## Volume per atom and net spin moment per atom outside the frozen 4f shells of crystals that contain rhodium

For 9 crystals that contain rhodium, we calculated the volume per atom and net spin moment per atom outside the frozen 4f shells with PBE+U, using VASP 6.6.1. The results are collected in the table below.

| crystal | structure | volume per atom (Å³) | net moment per atom, without frozen 4f (μB) |
|---|---|---|---|
| Nd2MnRhO6 | P2_1/c | 12.4 | 0.400 |
| Pr2MnRhO6 | P2_1/c | 12.6 | 0.400 |
| SmGd2Rh9 | R-3m | 17.8 | 1.143 |
| Eu4ErAl18Rh6 | F-43m | 19.9 | 1.012 |
| EuDyRh2As4 | Immm | 20.1 | 0.000 |
| Gd2Tm3Pd2Rh4 | Pbam | 20.3 | 1.294 |
| NdGdCd2Rh2 | Pnma | 22.1 | 0.000 |
| Eu2HoRh2Ge3 | Cmcm | 22.4 | 1.775 |
| Gd3Dy10Cu7Rh4 | R3m | 22.9 | 0.931 |

The data give no clear sign that the volume per atom depends on the net spin moment per atom outside the frozen 4f shells. The volume per atom ranges from 12.4 Å³ for Nd2MnRhO6 to 22.9 Å³ for Gd3Dy10Cu7Rh4.